Calculated band gap and formation energy of crystals that contain yttrium

Using Quantum ESPRESSO with PBEsol, the band gap and formation energy were calculated for 17 crystals that contain yttrium, and the results are collected below.

| crystal | structure | band gap (eV) | formation energy (eV/atom) |
|---|---|---|---|
| YAuO2 | P6_3/mmc | 2.611 | -2.28 |
| YSc5N6 | P2/m | 0.000 | -2.03 |
| Y2ScAg3O6 | C2/m | 2.408 | -2.31 |
| YGaO3 | R-3c | 4.107 | -2.76 |
| Y2O3 | P4_2/mcm | 0.536 | -3.35 |
| YRu2 | P6_3/mmc | 0.000 | -0.27 |
| Y5InN6 | P2/m | 0.558 | -1.54 |
| Y2InPdPb4 | P4/mmm | 0.000 | -0.43 |
| RbYF4 | R-3m | 7.062 | -3.71 |
| YSc3Ga3In2As9 | P31m | 0.000 | -0.54 |
| YScAl2N4 | C2/m | 0.693 | -1.52 |
| YOs2 | P6_3/mmc | 0.000 | -0.28 |
| YSc5N6 | C2/m | 0.000 | -2.03 |
| LaYV2O8 | I-4m2 | 3.009 | -3.10 |
| YAlInN3 | P3m1 | 1.525 | -0.87 |
| LaY3 | Cu3Au type | 0.000 | 0.03 |
| YAl3N4 | P-43m | 2.379 | -1.33 |

In general, the band gap is smaller where the formation energy is higher, although the trend is not strict. YAlInN3 and YSc5N6 (P2/m) run against this tendency. The formation energy of YAlInN3 is higher (-0.87 eV/atom against -2.03 eV/atom), yet its band gap is larger (1.525 eV against 0.000 eV). It is known that PBEsol generally underestimates band gaps relative to measurement.